# Overview of lattice parameter a and density in crystals of space group P4/nmm

The values of lattice parameter a and density shown here for 9 crystals of space group P4/nmm come from optB88-vdW calculations carried out in VASP. The mean atomic mass is not a calculated result. It follows directly from the chemical formula.

```
crystal  a (Å)  density (g/cm³)  mean atomic mass (u)
RbCdSb    4.94            5.150                106.55
Bi        4.63            9.921                208.98
AgI       4.45            6.141                117.39
BaAlGeF   4.26            4.773                 63.98
PbO       4.05            8.973                111.60
PtSO      3.65           10.288                 81.05
SnSO      3.58            5.658                 55.59
MoSO      3.26            5.643                 48.00
AlSb      3.16            5.216                 74.37
```

The lattice parameter a and the mean atomic mass go roughly together in this table, in that a larger lattice parameter a usually comes with a higher mean atomic mass. One exception is RbCdSb against AgI: RbCdSb has the larger lattice parameter a (4.94 Å against 4.45 Å), yet its mean atomic mass is lower, at 106.55 u compared with 117.39 u. The lattice parameter a is largest for RbCdSb and smallest for AlSb, at 4.94 Å and 3.16 Å respectively. Of the crystals in the table, 3 contain sulfur. Their mean lattice parameter a is 3.50 Å, while that of the others is 4.25 Å.